## Table of mean nearest-neighbour distance and energy above the bulk for single layers

The table below gives the mean nearest-neighbour distance and energy above the bulk of 17 single layers, calculated with PET-MAD-S 1.6+D3(BJ) in UPET.

```
crystal,mean nearest-neighbour distance (Å),energy above the bulk (J/m²)
BiSbTe2S,2.92,0.380
ZrHfSe4,2.67,0.339
ZrHfSe2S2,2.59,0.345
ZrHf3Se4S4,2.58,0.333
Sn4SeS7,2.58,0.293
Ga3In3Te2Se4,2.55,0.283
WMoTeSe3,2.55,0.428
WMoTe2S2,2.51,0.487
Bi2S2O,2.49,0.592
Ga3InSe4,2.48,0.296
MgZnCl4,2.47,0.231
W2Se3S,2.46,0.443
WMo2S6,2.40,0.493
As5P,2.39,0.477
AgBiP2Se6,2.33,0.303
SnO2,2.09,0.298
V2O5,1.69,0.353
```

Of the crystals in the table, BiSbTe2S has the largest mean nearest-neighbour distance, at 2.92 Å, and V2O5 has the smallest mean nearest-neighbour distance, at 1.69 Å. In this table, the energy above the bulk and the mean nearest-neighbour distance do not appear to be related in any clear way.